### Properties of crystals of the CsCl type: lattice parameter a and Fermi velocity

Listed here are lattice parameter a and Fermi velocity for 11 crystals of the CsCl type. The values were obtained from calculations with r2SCAN in GPAW.

| crystal | a (Å) | mean Fermi velocity (×10⁵ m/s) |
|---|---|---|
| BaZn | 4.10 | 6.4 |
| LaHg | 3.91 | 3.2 |
| SnSb | 3.77 | 13.2 |
| YAl | 3.60 | 6.0 |
| GaSb | 3.58 | 12.8 |
| MgIn | 3.57 | 14.5 |
| HfSb | 3.53 | 4.9 |
| HfPd | 3.31 | 5.7 |
| HfRh | 3.26 | 5.8 |
| TaW | 3.23 | 6.8 |
| GaPt | 3.10 | 8.8 |

No consistent tendency links the lattice parameter a to the Fermi velocity among the listed crystals. MgIn shows the highest Fermi velocity of the table and LaHg the lowest.